SIESTA was used with PBEsol+D3(BJ) to calculate the change in volume per atom and distance to the site's neighbours of the 8 point defects in crystals that contain oxygen tabulated below.

\begin{tabular}{lrrrr}
\hline
crystal & crystal structure & defect & change in volume (\%) & mean distance to neighbours (Å) \\
\hline
Sr6SiGeO2 & Imm2 & 12.5\% N & 0.572 & 2.4721 \\
Li2O & R-3m & Cd-doped, +1.6\% biaxial strain in the (111) plane, cell of 24 atoms & 7.787 & 2.2306 \\
MgZn4O5 & Cm & Al-doped, cell of 30 atoms & -0.133 & 1.8036 \\
ZnCdO2 & Pmm2 & 10\% In, +1\% biaxial strain in the (100) plane & 0.306 & 2.1090 \\
MgZnO2 & P-4m2 & Ag-doped, cell of 32 atoms & 1.397 & 2.1793 \\
Ag2O3 & Fdd2 & 25\% In & 1.692 & 2.1955 \\
MgZnSn2O6 & R3 & Ga-doped, cell of 40 atoms & 0.630 & 1.9853 \\
Zn3CdO4 & P3m1 & 6.25\% N & -0.276 & 1.9365 \\
\hline
\end{tabular}

At 2.4721 Å, the distance to the site's neighbours of Sr6SiGeO2 with 12.5% N is the largest in the table, whereas that of Al-doped MgZn4O5, at 1.8036 Å, is the smallest. In most cases, the entries with a larger distance to the site's neighbours are also those with a larger change in volume per atom. One counter-example is Sr6SiGeO2 with 12.5% N, whose distance to the site's neighbours of 2.4721 Å is larger than the 2.1793 Å of Ag-doped MgZnO2. Even so, its change in volume per atom is smaller, at 0.572 % compared with 1.397 %. The 5 crystals that contain zinc have a mean distance to the site's neighbours of 2.0027 Å. For the remaining entries the mean is 2.2994 Å.